# Table of maximum shift of a host atom and outward shift of the neighbours: point defects in crystals that contain silicon

Calculated with PBEsol in VASP 6.6.1, the maximum shift of a host atom and outward shift of the neighbours of 12 point defects in crystals that contain silicon are collected in the table below.

| crystal | crystal structure | defect | max. shift of a host atom (Å) | mean outward shift of neighbours (Å) |
|---|---|---|---|---|
| Ti3Al3Si2C4 | P3m1 | Si vacancy (site 2 of 2), cell of 47 atoms | 0.2 | 0.013 |
| Si5Ge6Sn | P3m1 | Ge vacancy (site 1 of 6), cell of 35 atoms | 2.1 | -0.618 |
| Si3SnO8 | C2 | Si vacancy (site 1 of 2), cell of 23 atoms | 0.6 | -0.222 |
| HfSi2N4 | R3m | N vacancy (next to 3 Si), cell of 27 atoms | 0.2 | 0.065 |
| SiSnC2 | P3m1 | Sn vacancy (site 3 of 3), cell of 35 atoms | 0.2 | -0.029 |
| SiGe2Sn | Cm | Si-on-Sn antisite (site 2 of 3), cell of 36 atoms | 0.2 | -0.175 |
| Si2GeN4 | Imma | N vacancy (next to 1 Ge and 3 Si), cell of 27 atoms | 0.1 | 0.017 |
| MgZnSi2O6 | R3 | O vacancy (next to 2 Si and 1 Zn), cell of 39 atoms | 0.7 | -0.199 |
| ZnSiAs2 | I-42d | Zn-on-Si antisite, −1% biaxial strain in the (001) plane, cell of 32 atoms | 0.1 | 0.048 |
| Si11Sn | P-4m2 | Sn-on-Si antisite (site 1 of 6), cell of 24 atoms | 0.2 | 0.166 |
| Si2Sn | P3m1 | Sn vacancy (site 2 of 4), cell of 35 atoms | 0.8 | -0.746 |
| Mg2SiGeO6 | R3 | Mg-on-Ge antisite, cell of 40 atoms | 0.2 | 0.119 |

The largest outward shift of the neighbours in the table belongs to the Sn-on-Si antisite in Si11Sn, at 0.166 Å, and the smallest to the Sn vacancy in Si2Sn, at -0.746 Å. Where the outward shift of the neighbours is larger, the maximum shift of a host atom is usually smaller. The Sn-on-Si antisite in Si11Sn and the N vacancy in Si2GeN4 run against this tendency: the Sn-on-Si antisite in Si11Sn has the larger outward shift of the neighbours (0.166 Å against 0.017 Å), yet its maximum shift of a host atom is larger, 0.2 Å against 0.1 Å. Another case runs against the trend. The Mg-on-Ge antisite in Mg2SiGeO6 has a larger outward shift of the neighbours than the Zn-on-Si antisite in ZnSiAs2, 0.119 Å against 0.048 Å, but its maximum shift of a host atom of 0.2 Å is larger than the 0.1 Å of the Zn-on-Si antisite in ZnSiAs2.